**Effective electron mass, effective hole mass, density and band gap calculated for crystals of two elements**

We calculated the effective electron mass, effective hole mass, density and band gap of 10 crystals of two elements with PBEsol, using VASP, and collect the results in the table below.

| crystal | structure | electron mass (mₑ) | hole mass (mₑ) | density (g/cm³) | band gap (eV) |
|---|---|---|---|---|---|
| SrSi2 | Pnma | 0.3 | 0.303 | 3.23 | 0.458 |
| SiC7 | P3m1 | 0.6 | 0.610 | 3.44 | 0.859 |
| Li2S | Pn-3m | 0.4 | 2.438 | 1.09 | 2.797 |
| ZnS | zinc blende | 0.2 | 0.354 | 4.21 | 2.087 |
| Li3As | Fm-3m | 0.4 | 0.340 | 2.83 | 1.175 |
| GeC | R-3m | 0.3 | 0.307 | 5.74 | 0.412 |
| GaP | wurtzite | 0.2 | 0.257 | 4.17 | 1.299 |
| Si3Ge4 | R3m | 0.3 | 0.121 | 4.14 | 0.337 |
| In2Se3 | P6_1 | 0.1 | 0.732 | 5.40 | 0.987 |
| Ga2O3 | Cmc2_1 | 0.3 | 2.307 | 4.32 | 2.507 |

For the majority of entries, a crystal whose band gap is larger than that of another also has a larger effective hole mass. Comparing GaP and SiC7 shows a deviation from this behaviour, since GaP combines a larger band gap (1.299 eV against 0.859 eV) with an effective hole mass that is smaller (0.257 mₑ against 0.610 mₑ). Of all entries, the effective hole mass is largest for Li2S, at 2.438 mₑ, and smallest for Si3Ge4, at 0.121 mₑ.